## Computed maximum gap near the Fermi level and distance to the site's neighbours across point defects in crystals that contain oxygen

We report the maximum gap near the Fermi level and distance to the site's neighbours of 12 point defects in crystals that contain oxygen, calculated at the r2SCAN level with the unnamed code.

| crystal | crystal structure | defect | max. gap near the Fermi level (eV) | mean distance to neighbours (Å) |
|---|---|---|---|---|
| Lu4S5O | C2 | 5% As | 1.26 | 2.82 |
| Y2O3 | P-3m1 | 3.7% As | 3.07 | 2.67 |
| ThO2 | fluorite | N-doped, cell of 24 atoms | 4.14 | 2.44 |
| LiNbO3 | R3c | 12.5% Cu | 1.62 | 2.39 |
| CaGe2O5 | P-1 | 10% Se | 2.44 | 2.38 |
| MgZnSiGeO6 | R3 | Sb-doped, cell of 40 atoms | 2.88 | 2.30 |
| MgZnO2 | Pmn2_1 | Ag-doped, cell of 32 atoms | 1.62 | 2.21 |
| LaGaO3 | R-3c | Cd-doped, cell of 30 atoms | 3.86 | 2.15 |
| NiMoO4 | P2/c | F-doped, cell of 24 atoms | 1.09 | 2.08 |
| Ta3NbN4O4 | Cm | 8.33% C | 1.22 | 2.00 |
| SiO2 | rutile | Ir-doped, cell of 48 atoms | 3.36 | 1.94 |
| PbTiO3 | P4mm | 25% V | 1.35 | 1.91 |

We find no clear connection between the maximum gap near the Fermi level and the distance to the site's neighbours in this set.